**Computed density of states near the Fermi level and work function across films with (10-11) faces**

We ran PBE calculations in SIESTA for 13 films with (10-11) faces, and the table shows the resulting density of states near the Fermi level and work function.

```
crystal,crystal structure,film,DOS within 0.2 eV of the Fermi level (states/eV per atom),work function (eV)
Ti8Ni2O5(10-11),–,"11 Å, Ni at the surface",0.76,3.99
PdIr(10-11),R-3m,9.5 Å,1.38,4.92
Ni3S2(10-11),R32,8.1 Å,0.58,4.50
Ti2O(10-11),–,"11 Å, Ti at the surface",0.58,3.03
Ti8Co2O5(10-11),–,"11 Å, Co at the surface",0.63,4.01
Pt3Te4(10-11),R-3m,6.9 Å,0.41,4.66
ZrCo6Ge6(10-11),P6/mmm,3.8 Å,0.99,4.44
In2Ag(10-11),P-3m1,10.7 Å,0.41,3.77
Os(10-11),hcp,12.5 Å,0.85,5.05
Ge2Sn(10-11),P-3m1,"7.0 Å, H-capped",0.04,4.17
Zr(10-11),hcp,19.7 Å,1.22,3.10
IrTe2(10-11),CdI2 type,8.6 Å,0.72,4.78
Cu3Pd2(10-11),R-3m,9.3 Å,0.72,4.63
```

Among the crystals in the table, PdIr(10-11) has the highest density of states near the Fermi level at 1.38 states/eV per atom, and Ge2Sn(10-11) has the lowest at 0.04 states/eV per atom. If you compare work function with density of states near the Fermi level row by row, no consistent trend shows up.